## The distance to the site's neighbours and change in volume per atom of point defects in crystals that contain gallium

In the table, 12 point defects in crystals that contain gallium appear with their distance to the site's neighbours and change in volume per atom. Each value was calculated with PBE+D3(BJ) in VASP 6.6.1.

| crystal | crystal structure | defect | mean distance to neighbours (Å) | change in volume (%) |
|---|---|---|---|---|
| Ga2Tl2Se3S | P3m1 | 16.7% P | 2.3322 | -1.7 |
| Ga2In2TeSe3 | P3m1 | 8.33% P | 2.5129 | -1.6 |
| Ga3InTe2Se2 | P3m1 | 12.5% As | 2.4800 | -1.4 |
| GaSe | P6_3/mmc | Si-doped, cell of 32 atoms | 2.3916 | -0.7 |
| Ga2In2Se3S | P3m1 | 8.33% As | 2.4395 | -0.7 |
| GaTe | P6_3/mmc | Si-doped, cell of 32 atoms | 2.5919 | -0.5 |
| Ga4In2Se3S3 | Cm | 8.33% Si | 2.3414 | -0.1 |
| Ga4Te2SeS | P3m1 | Ge-doped, cell of 32 atoms | 2.6191 | 0.0 |
| GaTlSeS | P3m1 | Sb-doped, cell of 32 atoms | 2.6143 | 0.5 |
| GaSbTeSe2 | R3m | Bi-doped, cell of 35 atoms | 3.0045 | 0.6 |
| Ga3InSe4 | P3m1 | Pb-doped, cell of 32 atoms | 2.7755 | 2.4 |
| GaInSeS | P3m1 | 12.5% Sb | 2.6085 | 2.4 |

Crystals with a larger change in volume per atom mostly had a larger distance to the site's neighbours as well, though the tendency was not strict. This did not hold for Ga4In2Se3S3 with 8.33% Si and Ga2In2TeSe3 with 8.33% P. Although the change in volume per atom was larger for Ga4In2Se3S3 with 8.33% Si (-0.1 %) than for Ga2In2TeSe3 with 8.33% P (-1.6 %), the distance to the site's neighbours of Ga4In2Se3S3 with 8.33% Si (2.3414 Å) was smaller than that of Ga2In2TeSe3 with 8.33% P (2.5129 Å). Another departure appeared when GaInSeS with 12.5% Sb was compared with Ge-doped Ga4Te2SeS. Although GaInSeS with 12.5% Sb had a larger change in volume per atom (2.4 % versus 0.0 %), the distance to the site's neighbours we obtained for it, 2.6085 Å, was smaller than that of Ge-doped Ga4Te2SeS, which was 2.6191 Å.